We calculated the density, shear modulus and transverse speed of sound of 17 crystals of two elements with MACE-MPA-0. The calculations used MACE. The table gives the results.

```
crystal    structure  density (g/cm³)  shear modulus (GPa)  transverse speed of sound (km/s)
GaPt3     Cu3Au type             17.7                 63.8                              1.90
NiRu3           Pmm2             11.4                145.6                              3.58
MnFe5          P-3m1              8.6                 65.3                              2.75
Cu2Pt3         P-3m1             15.4                 19.7                              1.13
TiP        rock salt              4.4                 89.4                              4.52
Mo6C5           C2/m              8.4                105.5                              3.55
CdO      zinc blende              6.2                 17.8                              1.69
Ni4Rh           Immm              9.6                 96.0                              3.17
Si5Sn           Imm2              3.2                 39.1                              3.52
GeTe             R3m              5.8                 14.9                              1.60
PbO        rock salt             10.1                 32.5                              1.79
TaP4          P4/mmm              6.0                 68.5                              3.37
BaAl2    cubic Laves              4.1                 30.5                              2.73
NiRh2           Immm             11.0                108.4                              3.13
MgCd          P4/mmm              5.2                 11.4                              1.47
GeSe             R3m              5.4                 14.9                              1.67
AlAg3     Cu3Au type              8.5                 25.8                              1.75
```

- In most cases, a higher shear modulus goes with a higher transverse speed of sound.
- NiRh2 and TiP go against this trend. The shear modulus of NiRh2 is higher (108.4 GPa against 89.4 GPa). Yet its transverse speed of sound is lower: 3.13 km/s against 4.52 km/s.
- Another exception involves Cu2Pt3 and GeSe. Cu2Pt3 has the higher shear modulus, with 19.7 GPa compared with 14.9 GPa for GeSe. Even so, its transverse speed of sound of 1.13 km/s is lower than the 1.67 km/s of GeSe.
- The highest transverse speed of sound in the table belongs to TiP (4.52 km/s). The lowest transverse speed of sound belongs to Cu2Pt3 (1.13 km/s).
- The mean transverse speed of sound is 3.29 km/s among the 3 crystals that contain nickel and 2.39 km/s among the remaining ones.